Here are 7 crystals of space group Fm-3m that contain iodine together with their lattice parameter a and band gap. These values are calculated, not measured: the method is r2SCAN, and the program is the unnamed code. Note the difference in kind here: the mean atomic mass comes from the formula alone, not from the calculations.

| crystal | a (Å) | band gap (eV) | mean atomic mass (u) |
|---|---|---|---|
| Cs2PtI6 | 11.57 | 0.750 | 135.8 |
| Rb2LiSbI6 | 11.93 | 1.973 | 106.1 |
| Cs2AlCuI6 | 11.43 | 0.000 | 111.8 |
| Cs2LiLaI6 | 12.25 | 3.467 | 117.3 |
| Cs2InAgI6 | 11.91 | 0.000 | 125.0 |
| Cs2LiSbI6 | 12.01 | 1.991 | 115.6 |
| K2LiSbI6 | 11.89 | 1.962 | 96.8 |

Going down the group in the series K2LiSbI6 1.962 eV, Rb2LiSbI6 1.973 eV, Cs2LiSbI6 1.991 eV, the band gap grows steadily from one crystal to the next. As a rule, band gap and lattice parameter a move together in this table. A larger band gap tends to come with a larger lattice parameter a, though not in every case. An exception appears with Cs2PtI6 and Cs2InAgI6. Although Cs2PtI6 has the larger band gap (0.750 eV against 0.000 eV), its lattice parameter a of 11.57 Å is smaller than the 11.91 Å of Cs2InAgI6. The mean band gap is 2.348 eV for the 4 crystals that contain lithium and 0.250 eV for those that do not. Whether every crystal here can actually be made is not something these calculations show. Some of them are known only on paper.